**Minimum direct gap, lattice parameter a and effective electron mass for a set of crystals of space group R3m that contain selenium**

The table lists the minimum direct gap, lattice parameter a and effective electron mass of 6 crystals of space group R3m that contain selenium. All values were calculated with vdW-DF-C09 in SIESTA.

```
crystal      minimum direct gap (eV)   a (Å)  electron mass (mₑ)
Cd5SeS4                         0.78  4.1738               0.101
GeBi2Te2Se2                     0.54  4.2329               0.138
InBiTeSe2                       0.52  4.1900               0.193
Mg4SnTeSe4                      1.51  4.0063               0.260
LiSbSeO                         1.96  3.6811               0.367
Al2TeSe                         1.28  3.9319               0.395
```

The lattice parameter a is largest for GeBi2Te2Se2, with 4.2329 Å. It is smallest for LiSbSeO, with 3.6811 Å. In this table, the minimum direct gap tends to be smaller where the lattice parameter a is larger. GeBi2Te2Se2 and InBiTeSe2 do not fit the tendency. The lattice parameter a is 4.2329 Å for GeBi2Te2Se2 and 4.1900 Å for InBiTeSe2. The minimum direct gap is 0.54 eV for GeBi2Te2Se2 and 0.52 eV for InBiTeSe2, so the minimum direct gap of GeBi2Te2Se2 is larger.